### Longitudinal speed of sound and mean nearest-neighbour distance of crystals of space group P6/mmm

Below are the longitudinal speed of sound and mean nearest-neighbour distance of 15 crystals of space group P6/mmm. None of these numbers are measured. They come from PBEsol calculations done in Quantum ESPRESSO 7.5. The mean atomic mass in the table is not a calculated result. It follows directly from the formula.

| crystal | longitudinal speed of sound (km/s) | mean atomic mass (u) | mean nearest-neighbour distance (Å) |
|---|---|---|---|
| BaPd5 | 4.4 | 112 | 2.7645 |
| RhPb | 4.1 | 155 | 2.7673 |
| SrPd5 | 4.7 | 103 | 2.7473 |
| WO3 | 7.3 | 58 | 1.9052 |
| LaAl3Ag2 | 5.2 | 73 | 2.7838 |
| MoB2 | 8.5 | 39 | 1.9584 |
| YCu5 | 5.0 | 68 | 2.5286 |
| YRu3B2 | 6.7 | 69 | 2.3093 |
| WSe3 | 4.3 | 105 | 2.4488 |
| AlB2 | 10.8 | 16 | 1.9485 |
| LiZn2 | 4.4 | 46 | 2.5390 |
| MgTi3B8 | 11.5 | 21 | 1.9462 |
| Mg3TiB8 | 11.0 | 17 | 1.9889 |
| MnB2 | 9.6 | 26 | 1.8897 |
| LaAl3Pd2 | 5.4 | 72 | 2.7227 |

Looking at the longitudinal speed of sound, the range runs from 4.1 km/s for RhPb up to 11.5 km/s for MgTi3B8. If you compare longitudinal speeds of sound and mean atomic masses, the crystals with the higher longitudinal speeds of sound mostly have the lower mean atomic masses.

The trend does not hold everywhere. LaAl3Pd2 has a higher longitudinal speed of sound than LiZn2 (5.4 km/s vs. 4.4 km/s), and still its mean atomic mass (72 u) is higher than that of LiZn2 (46 u). Among the crystals, 6 contain boron. Their average longitudinal speed of sound is 9.7 km/s, against 5.0 km/s for the rest of the table.